# The effective electron mass and band gap of sheets that contain sulfur

Using GPAW 26.7.0 and WC, we calculated the effective electron mass and band gap for 7 sheets that contain sulfur, and the table shows the results. For the geometry, an earlier relaxation with r2SCAN was used.

```
crystal       electron mass (mₑ)  band gap (eV)
In4TeSe2S                  0.188            1.3
Ga4TeSe2S                  0.189            1.4
W2MoSe2S4                  0.395            1.6
W2MoTe2Se2S2               0.400            1.4
Al4TeSe2S                  0.419            1.6
W2MoTe3Se2S                0.447            1.2
W2MoTeSe2S3                0.460            1.5
```

Sorting the crystals by band gap does not bring any clear order to their effective electron masses. On average, the effective electron mass is 0.425 mₑ for the 4 crystals that contain molybdenum and 0.265 mₑ for the others. No crystal in the table exceeds the effective electron mass of W2MoTeSe2S3, at 0.460 mₑ, and none falls below that of In4TeSe2S, at 0.188 mₑ.